**Computed lattice parameter a and Fermi velocity for crystals of the CdI2 type**

The table below lists the lattice parameter a and Fermi velocity of 9 crystals of the CdI2 type, all calculated with WC in SIESTA 5.4.2.

| crystal | a (Å) | mean Fermi velocity (×10⁵ m/s) |
|---|---|---|
| LiSi2 | 3.811 | 5.6 |
| Al2Cu | 2.825 | 9.5 |
| CaSi2 | 3.889 | 6.6 |
| GaIn2 | 3.218 | 13.2 |
| GaSi2 | 2.750 | 12.5 |
| SrSi2 | 3.981 | 6.3 |
| MnCo2 | 2.421 | 2.9 |
| MgSi2 | 3.704 | 8.9 |
| Al2Ga | 2.864 | 13.6 |

Knowing the Fermi velocity of a crystal in this set tells you little about its lattice parameter a. Splitting the table, the 5 entries that contain silicon come out at a mean lattice parameter a of 3.627 Å, compared with 2.832 Å for the remainder. The series MgSi2 3.704 Å, CaSi2 3.889 Å, SrSi2 3.981 Å swaps a single element for the next one down the same group, and the lattice parameter a goes up each time.